## Computed work function and density of states near the Fermi level of films with (110) faces

The table lists the work function and density of states near the Fermi level of 14 films with (110) faces, calculated with PBE in SIESTA 5.4.2. The crystal structures were relaxed with PBEsol before these calculations.

```
crystal	crystal structure	film	work function (eV)	DOS within 0.2 eV of the Fermi level (states/eV per atom)
FeCo(110)	CsCl type	6.0 Å	4.7	0.763
Fe2NiPt(110)	Pmmm	6.3 Å	4.9	0.815
LaSe(110)	rock salt	17.0 Å	2.2	0.651
Ga2RhRu(110)	Heusler	6.3 Å	4.5	0.671
Ti2SnBrN3(110)	P4/mmm	8.6 Å	4.2	0.280
MnCoNiPt(110)	Pmm2	4.3 Å	4.8	1.214
VRuSi(110)	half-Heusler	8.0 Å	3.9	1.232
ZrTi2N3(110)	I4/mmm	6.5 Å	2.4	0.384
Fe2CoNiB2(110)	Fmm2	3.6 Å	4.2	0.812
TiSi(110)	rock salt	8.9 Å	4.2	0.676
Ti(110)	fcc	17.2 Å	2.6	1.605
Nb3Co2Mo(110)	Fmm2	8.5 Å	3.8	1.149
AlCoAg(110)	I4mm	8.2 Å	4.4	0.835
TiAlCoNi(110)	P4mm	8.3 Å	4.0	0.728
```

In this set, the density of states near the Fermi level does not follow the work function in any clear way. Across the table, Ti(110) is at the top end of the density of states near the Fermi level range with 1.605 states/eV per atom, and Ti2SnBrN3(110) is at the bottom end with 0.280 states/eV per atom.